# Computed band gaps for a set of crystals of space group F-43m

We report the band gaps of 9 crystals of space group F-43m, calculated at the HSEsol level with the unnamed code. The geometries used here were obtained from earlier relaxations with r2SCAN. Unlike the other columns, the mean atomic mass is determined by the formula and not by calculation.

```
crystal,band gap (eV),mean atomic mass (u)
CsTlSnCl6,3.83,74.30
CsAgMoS4,2.59,66.42
Zn4SiSnO8,3.15,38.31
BaSrHfTiO6,3.98,54.73
BaSrHfSnO6,5.70,61.81
CsLiMoS4,2.31,52.01
CsCuMoS4,2.30,60.09
CsInMoS4,1.43,67.42
MgZnIn4O8,3.12,48.35
```

BaSrHfSnO6 shows the largest band gap of the set (5.70 eV). At the other end lies CsInMoS4, with 1.43 eV. No clear relationship between the mean atomic mass and the band gap emerges from this table. Averaged over the 4 crystals that contain sulfur, the band gap is 2.16 eV. For the other crystals the mean is 3.96 eV.